This table covers 10 crystals of space group R-3m. Their Debye temperature, minimum direct gap and basal-plane thermal expansion coefficient at 300 K were obtained from calculations with LDA in VASP 6.6.1.

| crystal | elastic Debye temperature (K) | minimum direct gap (eV) | basal-plane thermal expansion coefficient at 300 K (×10⁻⁶/K) |
|---|---|---|---|
| Ca2AsI | 260.0 | 1.541 | 15.70 |
| NaYSe2 | 284.7 | 2.580 | 12.98 |
| Ca2PI | 293.1 | 1.609 | 14.60 |
| Sr2NCl | 339.9 | 1.629 | 12.73 |
| NaYS2 | 378.2 | 2.861 | 11.68 |
| CuScO2 | 458.4 | 2.191 | 4.70 |
| NaInO2 | 476.9 | 2.235 | 9.43 |
| CdGeN2 | 496.5 | 1.225 | 9.90 |
| ZnGeN2 | 610.9 | 1.054 | 10.73 |
| NaCoO2 | 698.8 | 0.905 | 6.17 |

The Debye temperature ranges from 260.0 K for Ca2AsI to 698.8 K for NaCoO2. On the whole, the basal-plane thermal expansion coefficient at 300 K falls as the Debye temperature rises, though the trend admits exceptions. One departure from the trend concerns ZnGeN2 and CuScO2. The Debye temperature is 610.9 K for ZnGeN2 and 458.4 K for CuScO2, while the basal-plane thermal expansion coefficient at 300 K is 10.73 ×10⁻⁶/K and 4.70 ×10⁻⁶/K respectively, so the basal-plane thermal expansion coefficient at 300 K of ZnGeN2 is larger. Of the entries, 3 contain oxygen. Their Debye temperature averages 544.7 K, against 380.5 K for the others.